Listed below are the density and minimum direct gap of 14 crystals that contain caesium. All values were obtained from calculations with AM05 in Quantum ESPRESSO.

```json
[
  {"crystal": "CsGeI3 (cubic perovskite)", "density (g/cm³)": 4.7, "minimum direct gap (eV)": 0.4},
  {"crystal": "Cs2TaNbO6 (P4/mmm)", "density (g/cm³)": 7.7, "minimum direct gap (eV)": 1.3},
  {"crystal": "CsPbCl3 (cubic perovskite)", "density (g/cm³)": 4.1, "minimum direct gap (eV)": 2.0},
  {"crystal": "Cs2TlBiCl6 (Fm-3m)", "density (g/cm³)": 3.9, "minimum direct gap (eV)": 2.1},
  {"crystal": "Cs3TeF (Pm-3m)", "density (g/cm³)": 4.5, "minimum direct gap (eV)": 2.2},
  {"crystal": "CsKS (P4/nmm)", "density (g/cm³)": 3.1, "minimum direct gap (eV)": 2.4},
  {"crystal": "CsI (CsCl type)", "density (g/cm³)": 4.4, "minimum direct gap (eV)": 3.9},
  {"crystal": "CsRbBr2 (P4/mmm)", "density (g/cm³)": 4.1, "minimum direct gap (eV)": 4.1},
  {"crystal": "CsBr (CsCl type)", "density (g/cm³)": 4.3, "minimum direct gap (eV)": 4.4},
  {"crystal": "CsRbCl2 (P4/mmm)", "density (g/cm³)": 3.6, "minimum direct gap (eV)": 4.9},
  {"crystal": "Cs2LiYCl6 (Fm-3m)", "density (g/cm³)": 3.3, "minimum direct gap (eV)": 5.0},
  {"crystal": "CsCl (CsCl type)", "density (g/cm³)": 3.9, "minimum direct gap (eV)": 5.1},
  {"crystal": "CsF (rock salt)", "density (g/cm³)": 4.6, "minimum direct gap (eV)": 5.8},
  {"crystal": "CsRbF2 (P4/mmm)", "density (g/cm³)": 4.8, "minimum direct gap (eV)": 5.9}
]
```

Cs2TaNbO6 is found to have the highest density in the table (7.7 g/cm³), while CsKS has the lowest (3.1 g/cm³). The values of the minimum direct gap and of the density show no evident relation to each other in this table.